Computed values of band gap and effective hole mass for crystals that contain scandium

Using RPBE in GPAW 26.7.0, the band gap and effective hole mass were calculated for 9 crystals that contain scandium, and these values make up the table below. For the structures, I used geometries that had been relaxed earlier with PBEsol.

| crystal | band gap (eV) | hole mass (mₑ) |
|---|---|---|
| ScGaSb2 (P3m1) | 0.53 | 0.167 |
| Sc2AlGaO6 (P-6m2) | 3.34 | 1.176 |
| ScAlInN3 (P2_1) | 2.54 | 1.820 |
| ScNbSi2O8 (I-4m2) | 3.01 | 2.532 |
| ScAlBi2O6 (P-6m2) | 1.33 | 1.487 |
| ScGaP2 (P3m1) | 1.13 | 0.342 |
| ScAlGa4In2Se12 (P1) | 0.73 | 0.819 |
| ScGaO3 (P6_3/mmc) | 3.00 | 1.110 |
| Sc2TaNbO8 (Cm) | 3.41 | 7.248 |

The effective hole mass ranges from 0.167 mₑ for ScGaSb2, which has the smallest effective hole mass, up to 7.248 mₑ for Sc2TaNbO8, which has the largest effective hole mass. In most cases, the crystals with a larger band gap are also the ones whose effective hole mass is larger, so the two properties tend to rise together. Sc2AlGaO6 does not follow this trend, however: its band gap is larger than that of ScAlInN3 (3.34 eV against 2.54 eV), yet its effective hole mass, 1.176 mₑ, is smaller than the 1.820 mₑ of ScAlInN3. The crystals ScGaO3 and ScAlBi2O6 break the pattern as well, since ScGaO3 combines the larger band gap of the two (3.00 eV vs. 1.33 eV) with a smaller effective hole mass (1.110 mₑ vs. 1.487 mₑ). Taking only the 5 crystals that contain gallium, the mean effective hole mass is 0.723 mₑ, while for the remaining crystals it is 3.272 mₑ.